For 10 crystals of space group P2/m, the densities of states near the Fermi level listed here come from calculations with LDA, carried out in GPAW. The geometry of each crystal came from an earlier relaxation with PBE+D3(BJ), a method other than the one used for the values here. One column stands apart: the mean atomic mass is read off the formula, not obtained from the calculations.

<table>
<tr><th>crystal</th><th>DOS within 0.2 eV of the Fermi level (states/eV per atom)</th><th>mean atomic mass (u)</th></tr>
<tr><td>TiSnS4</td><td>0.188</td><td>49</td></tr>
<tr><td>HfPtTe4</td><td>0.404</td><td>147</td></tr>
<tr><td>TaSnSe4</td><td>0.448</td><td>103</td></tr>
<tr><td>VPtSe4</td><td>0.522</td><td>94</td></tr>
<tr><td>TaPtSe4</td><td>0.553</td><td>115</td></tr>
<tr><td>TaPtS4</td><td>0.564</td><td>84</td></tr>
<tr><td>VSnSe4</td><td>0.575</td><td>81</td></tr>
<tr><td>NbPtS4</td><td>0.609</td><td>69</td></tr>
<tr><td>TaPtTe4</td><td>0.614</td><td>148</td></tr>
<tr><td>NbAlBi2Cl2</td><td>0.639</td><td>101</td></tr>
</table>

In this set of crystals, the density of states near the Fermi level does not appear to depend in any clear way on the mean atomic mass. When only one element changes, down a group of the periodic table, the density of states near the Fermi level goes up at some steps and down at others: TaPtS4 0.564 states/eV per atom, TaPtSe4 0.553 states/eV per atom, TaPtTe4 0.614 states/eV per atom.